Calculated ionisation energy and band gap for films that contain scandium

For 14 films that contain scandium we calculated the ionisation energy and band gap with PBEsol, using VASP, and the results are collected in the table below.

```
crystal,crystal structure,film,ionisation energy (eV),band gap (eV)
CsScF4(100),I-4m2,4.1 Å,7.8,6.11
Sc2O3(100),C2/m,16.9 Å,6.6,3.74
ScAl2InO6(010),P2_1/c,5.1 Å,6.3,2.13
LaScO3(100),Pnma,8.7 Å,5.7,3.59
ScAlMgO4(11-20),R3m,4.9 Å,5.5,3.39
ScAlP2(11-20),P3m1,6.0 Å,4.9,1.08
ScInSO(11-20),–,"7 Å, O at the surface",4.5,1.34
Sc2InN3(010),Immm,4.5 Å,4.2,1.42
Sc2AlIn3N6(010),C2/m,9.6 Å,4.0,0.40
Sc2GaN3(010),Immm,4.5 Å,4.0,1.27
ScGaN2(010),Pmc2_1,5.9 Å,3.8,1.60
Sc3AlN4(100),I4/mmm,6.6 Å,3.7,0.50
Sc4AlN5(100),I4/m,6.9 Å,3.6,0.97
ScAl5SeC3S2(10-10),–,"10 Å, Sc at the surface",3.4,1.53
```

Across the table, the ionisation energy ranges from 3.4 eV for ScAl5SeC3S2(10-10) to 7.8 eV for CsScF4(100). As a rule, though not in every case, the crystals with a higher ionisation energy are also those with a larger band gap.

A counterexample is ScAlP2(11-20), whose ionisation energy (4.9 eV) is higher than that of ScGaN2(010) (3.8 eV) but whose band gap (1.08 eV) is smaller than the value for ScGaN2(010) (1.60 eV). For the 6 crystals that contain nitrogen, the mean ionisation energy comes to 3.9 eV, and for the rest it comes to 5.6 eV.